For 12 crystals of the CsCl type I calculated the density of states near the Fermi level and lattice parameter a with PBEsol, using Quantum ESPRESSO 7.5. The results are in the table.

<table>
<tr><th>crystal</th><th>DOS within 0.2 eV of the Fermi level (states/eV per atom)</th><th>a (Å)</th></tr>
<tr><td>HfPb</td><td>1.22</td><td>3.5632</td></tr>
<tr><td>LaAg</td><td>1.06</td><td>3.7539</td></tr>
<tr><td>LaAu</td><td>0.91</td><td>3.7152</td></tr>
<tr><td>NaS</td><td>0.86</td><td>3.3522</td></tr>
<tr><td>ScAu</td><td>0.76</td><td>3.3536</td></tr>
<tr><td>BaCd</td><td>0.72</td><td>4.1515</td></tr>
<tr><td>AuPt</td><td>0.71</td><td>3.1722</td></tr>
<tr><td>YAu</td><td>0.61</td><td>3.5472</td></tr>
<tr><td>CoB</td><td>0.41</td><td>2.4551</td></tr>
<tr><td>CdPd</td><td>0.40</td><td>3.2092</td></tr>
<tr><td>AlCu</td><td>0.32</td><td>2.9525</td></tr>
<tr><td>ZnCu</td><td>0.24</td><td>2.9035</td></tr>
</table>

On the whole, the density of states near the Fermi level is higher where the lattice parameter a is larger. I note BaCd against HfPb as an exception: the lattice parameter a is 4.1515 Å vs. 3.5632 Å, so the lattice parameter a of BaCd is larger, while its density of states near the Fermi level, 0.72 states/eV per atom, is lower than the 1.22 states/eV per atom I get for HfPb. In the series ScAu 0.76 states/eV per atom, YAu 0.61 states/eV per atom, LaAu 0.91 states/eV per atom, where one element is replaced by the next one down its group, the density of states near the Fermi level does not change in one direction only.